## Volume per atom and density of crystals that contain arsenic

This table gives calculated volume per atom and density of 10 crystals that contain arsenic. The calculations were done with PBE+D3(BJ) in CP2K 2026.2.

\begin{tabular}{lrr}
\hline
crystal & volume per atom (Å³) & density (g/cm³) \\
\hline
LaAs2 (Cmce) & 24.494 & 6.5 \\
In6SbAs5 (P3m1) & 29.845 & 5.5 \\
Zn6As3P (R-3m) & 19.587 & 5.5 \\
GaIn2As3 (P3m1) & 26.913 & 5.4 \\
AlIn3As4 (R3m) & 27.213 & 5.1 \\
AlGa2InAs3P (Pm) & 23.592 & 4.7 \\
Al3BSbAs3 (Ima2) & 21.785 & 4.2 \\
Al4Sb3As (Amm2) & 27.619 & 4.1 \\
Al2InAsP4 (P3m1) & 21.929 & 3.5 \\
Rb4AsF (R-3m) & 34.888 & 3.5 \\
\hline
\end{tabular}

No consistent trend connects the densities to the volumes per atom in this set. The relation used here is density = mean atomic mass / volume per atom, with u and Å³ as units and a factor of 1.6605 to reach g/cm³.

Splitting the table by whether the crystals contain phosphorus gives a mean volume per atom of 21.703 Å³ for those 3 and 27.537 Å³ for the others. At 34.888 Å³, the volume per atom of Rb4AsF is the largest in the table. At 19.587 Å³, that of Zn6As3P is the smallest.